## Sheets that contain bismuth, ionisation energy, electron affinity and minimum direct gap

Below are 7 sheets that contain bismuth with their ionisation energy, electron affinity and minimum direct gap. I computed every value in VASP 6.6.1 at the HSE06+D3(BJ) level. All structures come from an earlier relaxation with PBEsol, and I used them as they were.

```
crystal   ionisation energy (eV)  electron affinity (eV)  minimum direct gap (eV)
Bi3SbTe6                     5.5                    4.22                    1.561
BiSbN2F2                     7.1                    4.25                    3.065
PbBi2Se4                     6.2                    4.89                    1.557
SrBi2Se4                     6.6                    4.75                    2.190
BiAsN2F2                     6.7                    3.19                    3.504
BiPN2F2                      6.0                    2.32                    3.713
CdBi2Se4                     6.1                    4.72                    1.817
```

The electron affinity and the minimum direct gap tend to run against each other: where the electron affinity is larger, the minimum direct gap is mostly smaller. SrBi2Se4 has a larger electron affinity than Bi3SbTe6 (4.75 eV against 4.22 eV), yet its minimum direct gap is larger (2.190 eV against 1.561 eV). Bi3SbTe6 and BiSbN2F2 show how far apart the minimum direct gap can be at nearly equal electron affinity: 4.22 eV and 4.25 eV for the electron affinity, 1.561 eV and 3.065 eV for the minimum direct gap.